### Calculated maximum shift of a host atom and outward shift of the neighbours of point defects in crystals that contain phosphorus

We consider here 12 point defects in crystals that contain phosphorus, whose maximum shift of a host atom and outward shift of the neighbours were computed with PET-OMat-S+D3(BJ) in UPET and are listed in the table that follows.

```
crystal     crystal structure                                                      defect  max. shift of a host atom (Å)  mean outward shift of neighbours (Å)
GaIn6As5P2                R3m                  In vacancy (site 4 of 6), cell of 41 atoms                            0.6                                -0.311
AlGa4In3P8                 Pm                   P vacancy (site 2 of 8), cell of 31 atoms                            0.5                                -0.070
Ga3InP4                   R3m                                In vacancy, cell of 31 atoms                            0.4                                -0.371
AlGa3P4                 P-43m                                 P vacancy, cell of 31 atoms                            0.2                                -0.181
Ga2PN                    P3m1                   N vacancy (site 1 of 3), cell of 35 atoms                            0.2                                 0.033
Al3As2P                  P3m1         Al vacancy (next to 3 As and 1 P), cell of 23 atoms                            0.2                                -0.129
GaIn4P5                   R3m            Ga-on-P antisite (site 2 of 5), cell of 30 atoms                            0.2                                 0.069
GaIn5P6                  P3m1            Ga-on-P antisite (site 1 of 6), cell of 36 atoms                            0.1                                 0.069
Al3Ga2AsP4                R3m           As-on-Al antisite (site 3 of 3), cell of 30 atoms                            0.1                                 0.118
In4AsP3                 P-43m                         In-on-As antisite, cell of 32 atoms                            0.1                                 0.125
AlGa2AsP2                P3m1  As-on-Ga antisite (next to 3 As and 1 P), cell of 24 atoms                            0.1                                 0.113
PtP2                     Pa-3                                Pt vacancy, cell of 23 atoms                            0.1                                -0.066
```

The outward shift of the neighbours is largest for the In-on-As antisite in In4AsP3, with 0.125 Å, and smallest for the In vacancy in Ga3InP4, with -0.371 Å. In most cases, the crystal with the larger outward shift of the neighbours of a given pair is the one with the smaller maximum shift of a host atom. Compare the Ga-on-P antisite in GaIn4P5 with the Pt vacancy in PtP2: the outward shift of the neighbours is larger for the Ga-on-P antisite in GaIn4P5 (0.069 Å, against -0.066 Å), whereas the maximum shift of a host atom is larger (0.2 Å, against 0.1 Å).